## Data on density of states near the Fermi level and work function for films with (11-20) faces

This table contains calculated density of states near the Fermi level and work function for 9 films with (11-20) faces. Method: PBEsol. Program: GPAW 26.7.0. Lattice parameters and atomic positions come from an earlier relaxation with PBE.

| crystal | crystal structure | film | DOS within 0.2 eV of the Fermi level (states/eV per atom) | work function (eV) |
|---|---|---|---|---|
| Ti2Cu3W(11-20) | – | 8 Å, W at the surface | 1.002 | 4.36 |
| TiS(11-20) | WC type | 11.4 Å | 0.743 | 3.73 |
| TaSiC2(11-20) | R3m | 9.6 Å | 0.258 | 4.09 |
| CoRh(11-20) | WC type | 9.3 Å | 1.329 | 4.59 |
| MgPb(11-20) | R-3m | 3.6 Å | 0.626 | 4.05 |
| AlNiCu(11-20) | P3m1 | 6.7 Å | 0.808 | 4.50 |
| VN(11-20) | WC type | 6.9 Å | 0.688 | 4.13 |
| Co2PBr(11-20) | P-6m2 | 8.1 Å | 0.786 | 4.91 |
| CuPt(11-20) | R-3m | 8.2 Å | 0.833 | 4.99 |

Where the density of states near the Fermi level is higher, the work function is mostly larger as well. An exception is Ti2Cu3W(11-20): its density of states near the Fermi level is higher than that of Co2PBr(11-20) (1.002 states/eV per atom against 0.786 states/eV per atom), but its work function is smaller (4.36 eV against 4.91 eV). The largest work function in the table belongs to CuPt(11-20) (4.99 eV), the smallest work function to TiS(11-20) (3.73 eV). The 3 crystals that contain copper have a mean work function of 4.62 eV, the remaining ones a mean of 4.25 eV.